For 8 magnesium vacancies, the outward shift of the neighbours, defect formation energy and maximum shift of a host atom given here were obtained from SevenNet-l3i5 calculations carried out with SevenNet 0.13.0.

```
crystal  crystal structure                                      defect  mean outward shift of neighbours (Å)  defect formation energy (eV)  max. shift of a host atom (Å)
MgZn3O4               P3m1  Mg vacancy (site 2 of 2), cell of 47 atoms                                  0.34                         7.778                          0.508
MgZnO2                R-3m                Mg vacancy, cell of 63 atoms                                  0.17                         5.427                          0.168
Mg2ZnO3               Immm                Mg vacancy, cell of 29 atoms                                  0.15                         6.843                          0.182
Mg3P2                P-3m1  Mg vacancy (6-fold site), cell of 29 atoms                                  0.15                         1.592                          0.247
Mg3ZnO4               R-3m  Mg vacancy (site 1 of 2), cell of 31 atoms                                  0.13                         7.121                          0.160
Mg7Zn                P-6m2  Mg vacancy (site 3 of 3), cell of 71 atoms                                 -0.03                         0.563                          0.040
MgTe                P6_422                Mg vacancy, cell of 23 atoms                                 -0.07                         2.017                          0.162
MgRuSn4             I4/mcm                Mg vacancy, cell of 23 atoms                                 -0.08                         0.539                          0.136
```

Of all the crystals in the table, the Mg vacancy in MgZn3O4 shows the largest maximum shift of a host atom (0.508 Å) and the Mg vacancy in Mg7Zn the smallest (0.040 Å). The outward shift of the neighbours and the maximum shift of a host atom tend to rise together: where the outward shift of the neighbours is larger, the maximum shift of a host atom is mostly larger too. The Mg vacancy in MgZnO2 and the Mg vacancy in Mg3P2 go against this: the Mg vacancy in MgZnO2 has the larger outward shift of the neighbours of the two (0.17 Å against 0.15 Å), yet its maximum shift of a host atom is smaller (0.168 Å against 0.247 Å). Only neutral defects are treated, and the energies assume that atoms are exchanged with the pure elements.